### Calculated formation energy and maximum atomic spin moment of crystals of four elements

The table below lists the formation energy and maximum atomic spin moment I have calculated so far for 18 crystals of four elements, using PBE in VASP. I list the mean atomic mass for reference. It comes from the chemical formula, not from the calculations.

```
crystal       structure  mean atomic mass (u)  formation energy (eV/atom)  max. spin moment of an atom (μB)
Sr2Mn3In4Pb       P-4m2                   101                       0.045                              3.95
ZnFeCoSi          F-43m                    52                       0.025                              2.48
Ca2NbRuO6          I4/m                    37                      -2.413                              0.77
BaRu2PbO6         I-42m                    64                      -1.357                              1.29
La2GaFeO6           R-3                    50                      -2.521                              3.96
Ce2LuScO6          P3m1                    60                      -3.322                              0.92
Ca5MnAl4Ge5        P3m1                    48                      -0.405                              3.55
ScMn4Ni5Sn5         R3m                    77                      -0.166                              3.46
FeRuBi2O6            R3                    67                      -1.064                              3.68
TaNbMnNi5        P2_1/m                    78                      -0.229                              2.50
BaSrMn2O6         P-6m2                    43                      -2.269                              2.72
Sc4Co4Si2Ge5     I4/mmm                    56                      -0.672                              0.00
CaCrB2O6            R-3                    21                      -2.429                              2.07
Mn3Co3As2P          P-6                    58                      -0.381                              3.00
Ta4CrSiGe2       I4/mcm                   119                      -0.394                              1.90
ZrInFeAu           P4mm                   115                      -0.210                              1.65
La4Ni6RhSb6       Im-3m                   102                      -0.611                              0.00
Mn6InGeC2        P4/mmm                    54                      -0.082                              2.52
```

I split the table: the mean maximum atomic spin moment is 3.10 μB for the 7 crystals that contain manganese and 1.70 μB for the remaining ones. I looked for a trend between formation energy and maximum atomic spin moment but found none that is clear in these data.